## Crystals of space group Pm: bulk modulus and estimated Vickers hardness

The table lists the bulk modulus and estimated Vickers hardness of 11 crystals of space group Pm, calculated with PET-MAD-S 1.6 in UPET.

```
crystal         bulk modulus (GPa)  estimated Vickers hardness (GPa)
In6SbAs5                        53                              3.45
Al2GaIn5Sb2As6                  56                              4.18
In2BSb2As                       57                              4.10
Al5InSb2As4                     59                              4.82
Al5Ga2InSb2As6                  61                              5.22
Al3GaSbAs3                      62                              5.54
AlGaIn2P4                       72                              5.83
Si3Ge2SnC2                     110                              9.60
Si3GeSn2N8                     151                             11.39
Ge5SnN8                        156                             10.31
AlGaIn2N4                      163                             11.90
```

In general, a higher estimated Vickers hardness goes with a higher bulk modulus in this table, although the relation does not hold for every pair. An exception to this tendency is Al2GaIn5Sb2As6: its estimated Vickers hardness is higher than that of In2BSb2As (4.18 GPa against 4.10 GPa), yet its bulk modulus is lower (56 GPa against 57 GPa). At the upper end of the range of bulk modulus lies AlGaIn2N4 with 163 GPa. At the lower end lies In6SbAs5 with 53 GPa. Calculations like these leave open whether all of the crystals can be made, and some of them exist only on paper.